Computed volume per atom, maximum zone-centre phonon frequency without LO shift and Fermi velocity of selected crystals that contain silver

This table collects calculated volume per atom, maximum zone-centre phonon frequency without LO shift and Fermi velocity for 6 crystals that contain silver. The calculations were carried out in VASP with PBE.

| crystal | structure | volume per atom (Å³) | max. phonon at Γ, no LO shift (cm⁻¹) | mean Fermi velocity (×10⁵ m/s) |
|---|---|---|---|---|
| Fe2CoAg | Pmmm | 13.28 | 238 | 3.13 |
| AgRh3 | P4/mmm | 14.91 | 236 | 3.75 |
| CuAg2Sn | Heusler | 18.11 | 134 | 11.59 |
| Ag2Bi | P6/mmm | 22.78 | 120 | 8.49 |
| YAg | CsCl type | 24.18 | 117 | 5.39 |
| InAgSn | half-Heusler | 27.15 | 120 | 9.24 |

The volume per atom is largest for InAgSn, at 27.15 Å³, and smallest for Fe2CoAg, at 13.28 Å³. In most cases a larger volume per atom goes with a lower maximum zone-centre phonon frequency without LO shift. One exception concerns InAgSn and YAg. The volume per atom is larger for InAgSn (27.15 Å³) than for YAg (24.18 Å³), while the maximum zone-centre phonon frequency without LO shift of InAgSn, at 120 cm⁻¹, is higher than that of YAg, at 117 cm⁻¹.